Results for crystals that contain oxygen: elastic constant C11, minimum optical phonon frequency and formation energy

For 9 crystals that contain oxygen, I calculated the elastic constant C11, minimum optical phonon frequency and formation energy with LAK as implemented in VASP. The results are collected in the following table.

\begin{tabular}{lrrr}
\hline
crystal & C11 (GPa) & min. optical phonon at Γ (cm⁻¹) & formation energy (eV/atom) \\
\hline
BeTeO4 (I-4) & 57.5 & 156.8 & -1.58 \\
WO3 (ReO3 type) & 658.4 & -288.4 & -2.37 \\
ScInO3 (P3m1) & 266.0 & 112.8 & -2.81 \\
PbZrO3 (cubic perovskite) & 307.2 & -129.9 & -2.81 \\
SnPbO3 (cubic perovskite) & 291.9 & -103.6 & -1.73 \\
SrHfO3 (cubic perovskite) & 361.2 & 45.7 & -3.74 \\
BeSeO4 (I-4) & 75.5 & 180.7 & -1.48 \\
HfPbO3 (cubic perovskite) & 336.4 & -108.6 & -2.92 \\
SrZrO3 (cubic perovskite) & 330.0 & -54.9 & -3.61 \\
\hline
\end{tabular}

The elastic constant C11 and the minimum optical phonon frequency mostly move in opposite directions in this table: a higher elastic constant C11 usually goes with a lower minimum optical phonon frequency. For SrHfO3 and PbZrO3, the trend is reversed: SrHfO3 has the higher elastic constant C11 of the two (361.2 GPa and 307.2 GPa), but the minimum optical phonon frequency of SrHfO3 (45.7 cm⁻¹) is higher than that of PbZrO3 (-129.9 cm⁻¹). The elastic constant C11 ranges from 57.5 GPa for BeTeO4 to 658.4 GPa for WO3. Negative entries in the phonon table stand for imaginary frequencies. Where one appears, I take it to mean that the structure is not stable as given.